The table lists the density of states near the Fermi level and maximum atomic spin moment of 11 crystals of space group P-4m2, as calculated at the PBE level with FLEUR. The calculations were based on structures relaxed in advance with PBEsol.

```
crystal,DOS within 0.2 eV of the Fermi level (states/eV per atom),max. spin moment of an atom (μB)
FeNi3PtIr3,1.138,2.48
Co3Cu3Pt2,1.093,1.82
MnCoNi3Pd3,0.977,3.50
MnCo4Ni3,0.920,3.00
Fe2Co3Pt3,0.809,2.96
Fe2Co3Ni3,0.735,2.72
TiCo3Pt3Mo,0.723,0.79
Fe2Co3Pd3,0.712,3.02
HfVS4,0.531,1.28
Mn2CuAgSb2,0.525,3.56
MnAl2ReSn2,0.345,2.68
```

From the values obtained, no clear connection between the density of states near the Fermi level and the maximum atomic spin moment is found. The 4 crystals that contain nickel have a mean density of states near the Fermi level of 0.943 states/eV per atom, while the mean for the others is 0.677 states/eV per atom. Descending one group in the series Fe2Co3Ni3 0.735 states/eV per atom, Fe2Co3Pd3 0.712 states/eV per atom, Fe2Co3Pt3 0.809 states/eV per atom, with all other elements unchanged, the density of states near the Fermi level is not altered in a consistent direction. The density of states near the Fermi level of HfVS4, 0.531 states/eV per atom, is close to that of Mn2CuAgSb2, 0.525 states/eV per atom. The maximum atomic spin moment, however, is 1.28 μB for HfVS4 and 3.56 μB for Mn2CuAgSb2.